**Summary of effective electron mass and lattice parameter a across crystals of space group P3m1 that contain tellurium**

The table below gives the effective electron mass and lattice parameter a of 7 crystals of space group P3m1 that contain tellurium, all calculated with optB88-vdW in SIESTA 5.4.2. The calculations don't establish that all of these crystals can be made. Some are purely hypothetical.

| crystal | electron mass (mₑ) | a (Å) |
|---|---|---|
| Sc2Te2ICl | 0.925 | 4.04 |
| Bi2Te2ICl | 0.233 | 4.38 |
| Sb2Te2ICl | 0.209 | 4.28 |
| Mg2Cd2TeS3 | 0.146 | 4.24 |
| ZnBeTeSe | 0.145 | 4.01 |
| MgCdTe2 | 0.110 | 4.64 |
| Zn6Te2Se3S | 0.084 | 4.11 |

As far as this table goes, knowing the effective electron mass of a crystal tells you little about its lattice parameter a. The lattice parameter a ranges from 4.01 Å for ZnBeTeSe up to 4.64 Å for MgCdTe2.